For 12 crystals that contain oxygen, I calculated the band gaps with LDA, using Elk 10.4.9. The values are collected below. These values refer to structures relaxed beforehand with PBEsol. Unlike the other columns, the mean atomic mass is taken from the formula rather than from any calculation.

| crystal | structure | mean atomic mass (u) | band gap (eV) |
|---|---|---|---|
| Zr2HfSnO8 | P-1 | 50.64 | 2.523 |
| In2O3 | P-3m1 | 55.53 | 0.641 |
| InPbO2 | P4/mmm | 88.50 | 0.000 |
| BaSnO3 | cubic perovskite | 60.81 | 0.743 |
| Lu2Y2O | P4/mmm | 108.75 | 0.000 |
| Zr3HfO8 | C2/m | 48.35 | 3.610 |
| AlGaIn2O6 | R3 | 42.23 | 2.163 |
| NaNbO3 | Amm2 | 32.78 | 1.990 |
| SbO2 | fluorite | 51.25 | 0.000 |
| Lu2SeO2 | P-3m1 | 92.18 | 1.826 |
| Al2O3 | R-3 | 20.39 | 5.820 |
| ZrPbSeO2 | P4/mmm | 81.88 | 0.890 |

Crystals with a larger band gap tend to have a lower mean atomic mass, although the trend is not strict. One departure from the trend: Lu2SeO2 has a larger band gap than SbO2 (1.826 eV versus 0.000 eV), while its mean atomic mass is higher (92.18 u versus 51.25 u).